### Calculated outward shift of the neighbours and maximum shift of a host atom of point defects in crystals that contain tin

The outward shift of the neighbours and maximum shift of a host atom given here for 8 point defects in crystals that contain tin were obtained by calculation, with PBEsol as the method and the unnamed code as the code.

| crystal | crystal structure | defect | mean outward shift of neighbours (Å) | max. shift of a host atom (Å) |
|---|---|---|---|---|
| Si6Ge3Sn | R3m | Si vacancy (site 5 of 6), cell of 29 atoms | -0.5 | 2.03 |
| Si2GeSn | P-6m2 | Si vacancy (next to 4 Si), cell of 31 atoms | -0.2 | 0.59 |
| Ge3Sn3N8 | C2 | N vacancy (site 2 of 4), cell of 27 atoms | -0.1 | 0.31 |
| Ni4CuAuSn2 | R-3m | Ni-on-Sn antisite, cell of 32 atoms | -0.1 | 0.29 |
| Pt3Sn4 | R-3m | Sn vacancy (7-fold site), cell of 27 atoms | 0.0 | 0.23 |
| SiGe3Sn2N8 | Cm | Sn vacancy (4-fold site), cell of 27 atoms | 0.1 | 0.14 |
| Nb3Sn | Pm-3n | Sn-on-Nb antisite, cell of 32 atoms | 0.1 | 0.11 |
| CdCu2SnSe4 | I-42m | Cd-on-Sn antisite, cell of 32 atoms | 0.0 | 0.09 |

- Across the table, crystals with a larger maximum shift of a host atom mostly have a smaller outward shift of the neighbours, although the link is not strict.
- Not every pair fits the tendency. The maximum shift of a host atom of the Sn vacancy in SiGe3Sn2N8 (0.14 Å) is larger than that of the Cd-on-Sn antisite in CdCu2SnSe4 (0.09 Å), but the outward shift of the neighbours of the Sn vacancy in SiGe3Sn2N8, 0.1 Å, is larger than the 0.0 Å found for the Cd-on-Sn antisite in CdCu2SnSe4.
- For the 3 entries that contain silicon, the outward shift of the neighbours averages -0.2 Å, compared with 0.0 Å for all other entries.